For 10 crystals that contain strontium we have calculated the band gaps with LDA, using GPAW, and the results are collected in the following table. A word on the structures: they were relaxed with r2SCAN before the calculations reported here. The mean atomic mass needs no calculation of this kind, since the formula determines it.

```
crystal,structure,band gap (eV),mean atomic mass (u)
SrHfO3,cubic perovskite,3.62,62.8
SrZr2PbO6,P4/mmm,3.00,57.3
SrZr2PbO6,Cmmm,2.97,57.3
KSrGeO3F,P-6m2,2.64,38.0
Sr2HfTiO6,Fm-3m,2.46,49.8
Sr2SnS4,Ama2,2.34,60.3
SrC2,I4/mmm,1.57,37.2
SrAgHS,P4/nmm,1.11,57.1
SrGeTeSe6,P312,0.00,84.6
Sr2TaSnO6,P4/mmm,0.00,57.1
```

For the crystals at hand, the band gap does not follow the mean atomic mass in any recognisable way.